Calculated surface energy and mean nearest-neighbour distance for films that contain aluminium

For 11 films that contain aluminium I give here the surface energy and mean nearest-neighbour distance. The values come from my own calculations with SevenNet-l3i5+D3(BJ), run in SevenNet 0.13.0.

| crystal | crystal structure | film | surface energy (J/m²) | mean nearest-neighbour distance (Å) |
|---|---|---|---|---|
| AlSb(110) | zinc blende | 4.4 Å | 0.63 | 2.64 |
| Al2In3As3P2(11-20) | R3m | 6.2 Å | 0.82 | 2.47 |
| AlIn2AsP2(010) | Cm | 6.2 Å | 0.86 | 2.44 |
| AlInAsP(010) | Cc | 12.2 Å | 0.87 | 2.43 |
| GaAlAs2(11-20) | P3m1 | 4.0 Å | 0.73 | 2.41 |
| Al2GaP3(010) | Cc | 17.5 Å | 1.08 | 2.34 |
| GaAlP2(11-20) | R3m | 7.8 Å | 1.09 | 2.33 |
| AlGaBP3(010) | Imm2 | 5.4 Å | 1.23 | 2.13 |
| AlGa2N3(11-20) | P3m1 | 4.7 Å | 2.29 | 1.86 |
| AlN(110) | zinc blende | 9.3 Å | 2.72 | 1.85 |
| LiAlO2(001) | P4_12_12 | 7.9 Å | 1.96 | 1.77 |

Of the crystals listed, AlN(110) has the highest surface energy, 2.72 J/m², and AlSb(110) the lowest, 0.63 J/m². I see a general tendency for the mean nearest-neighbour distance to be smaller in crystals whose surface energy is higher. The tendency does not hold for AlIn2AsP2(010) and GaAlAs2(11-20): with 0.86 J/m² the surface energy of AlIn2AsP2(010) is higher than the 0.73 J/m² of GaAlAs2(11-20), while the mean nearest-neighbour distance of AlIn2AsP2(010), 2.44 Å, is larger than that of GaAlAs2(11-20), 2.41 Å. The 4 crystals that contain arsenic have a mean surface energy of 0.82 J/m². The others average 1.57 J/m².